Here are 8 films with (110) faces. Their density of states near the Fermi level and work function were calculated with LDA in Quantum ESPRESSO 7.5. Geometries come from an earlier relaxation with PBEsol.

\begin{tabular}{lrrrr}
\hline
crystal & crystal structure & film & DOS within 0.2 eV of the Fermi level (states/eV per atom) & work function (eV) \\
\hline
TiMoN(110) & I4\_1md & 4.4 Å & 1.0 & 3.951 \\
TaVC2(110) & P4/mmm & 10.8 Å & 0.5 & 4.222 \\
ZrRu(110) & CsCl type & 18.3 Å & 0.5 & 4.430 \\
WSiGe(110) & I4mm & 9.2 Å & 0.6 & 4.659 \\
TiRu2W(110) & P4/mmm & 12.5 Å & 0.8 & 4.825 \\
WMo(110) & – & 9 Å, Mo at the surface & 0.9 & 4.904 \\
CuTe(110) & rock salt & 5.7 Å & 0.7 & 4.945 \\
Al2NiRu(110) & – & 10 Å, Al at the surface & 0.6 & 5.062 \\
\hline
\end{tabular}

Here the work function and the density of states near the Fermi level look unrelated. With almost equal work function (4.904 eV and 4.945 eV), WMo(110) and CuTe(110) still differ clearly in density of states near the Fermi level (0.9 states/eV per atom and 0.7 states/eV per atom).